**Longitudinal speed of sound, transverse speed of sound, bulk modulus and mean nearest-neighbour distance for a set of crystals of two elements**

For 14 crystals of two elements, the table gives the longitudinal speed of sound, transverse speed of sound, bulk modulus and mean nearest-neighbour distance as calculated with PET-OMat-S. The calculations were run in UPET.

| crystal | longitudinal speed of sound (km/s) | transverse speed of sound (km/s) | bulk modulus (GPa) | mean nearest-neighbour distance (Å) |
|---|---|---|---|---|
| Nb5W3 (Cmm2) | 4.742 | 2.0 | 207.04 | 2.786 |
| GeC7 (P-43m) | 12.392 | 8.0 | 309.51 | 1.655 |
| PtBi (CsCl type) | 2.866 | 0.9 | 107.90 | 3.049 |
| RuP2 (Pnnm) | 7.763 | 4.7 | 189.43 | 2.288 |
| Ni2Bi3 (P-3m1) | 2.628 | 0.9 | 61.30 | 2.751 |
| Ta3Ge5 (Pmmm) | 4.489 | 2.4 | 138.00 | 2.652 |
| ScSb (rock salt) | 4.430 | 2.4 | 63.86 | 2.947 |
| NbC (rock salt) | 7.962 | 4.4 | 283.58 | 2.252 |
| CdS (wurtzite) | 4.080 | 2.0 | 53.03 | 2.570 |
| CoSn (CsCl type) | 3.835 | 1.4 | 115.35 | 2.732 |
| Pt2Os (Immm) | 4.566 | 2.4 | 283.20 | 2.714 |
| Cr3Sn (P6_3/mmc) | 5.304 | 2.7 | 148.12 | 2.465 |
| Mn2Fe3 (C2/m) | 5.796 | 3.0 | 175.42 | 2.421 |
| MnSi2 (P4/mmm) | 7.732 | 4.2 | 168.39 | 2.350 |

Of all the crystals here, GeC7 has the highest bulk modulus (309.51 GPa), while CdS has the lowest (53.03 GPa). Crystals with a higher longitudinal speed of sound mostly have a higher bulk modulus as well. This does not hold for MnSi2 and Pt2Os. Although MnSi2 has a higher longitudinal speed of sound, 7.732 km/s against 4.566 km/s, its bulk modulus of 168.39 GPa is lower than the 283.20 GPa of Pt2Os. The longitudinal speed of sound is almost the same for Ta3Ge5 and Pt2Os, 4.489 km/s and 4.566 km/s, while the bulk modulus differs clearly, 138.00 GPa against 283.20 GPa.